### Films that contain tungsten and their work function and density of states near the Fermi level

The table contains 14 films that contain tungsten. For each crystal it shows the work function and density of states near the Fermi level, calculated with PBEsol in CP2K. The crystal structures were relaxed beforehand with a different method, r2SCAN.

```
crystal         crystal structure    film  work function (eV)  DOS within 0.2 eV of the Fermi level (states/eV per atom)
WB3(10-10)                   R-3m   4.5 Å                5.45                                                      0.370
Ta2WMo2(010)                 Fmmm   6.9 Å                4.97                                                      0.987
NbW4(110)                  I4/mmm   9.0 Å                4.91                                                      0.700
WMo2(010)                    Fmmm  11.1 Å                4.86                                                      0.771
NbWMo(010)                   Fmm2   9.0 Å                4.74                                                      0.757
TaWMo3(010)                    Cm   8.9 Å                4.54                                                      0.760
WSi2(110)                  I4/mmm   6.8 Å                4.46                                                      0.732
Ta2WMoSi8(010)               Cmm2  12.0 Å                4.44                                                      0.442
VWSi2Ge2(110)              P4/mmm   9.1 Å                4.41                                                      0.805
Ti2WMoC4(010)                C2/m   4.6 Å                4.37                                                      0.450
WMo8(101)                  I4/mmm   8.9 Å                4.05                                                      0.916
Nb5W2(100)                 I4/mmm   6.4 Å                3.96                                                      1.180
Ta8W(100)                  I4/mmm  19.6 Å                3.94                                                      0.969
TiWO4(100)                 Pmn2_1   8.5 Å                3.55                                                      0.379
```

There is no clear trend linking the work function to the density of states near the Fermi level in this set of crystals. Of all crystals in the table, Nb5W2(100) has the highest density of states near the Fermi level and WB3(10-10) the lowest. For Ta2WMoSi8(010) and VWSi2Ge2(110), the work function is 4.44 eV and 4.41 eV, respectively, which is nearly the same. The density of states near the Fermi level is 0.442 states/eV per atom and 0.805 states/eV per atom, which is clearly different.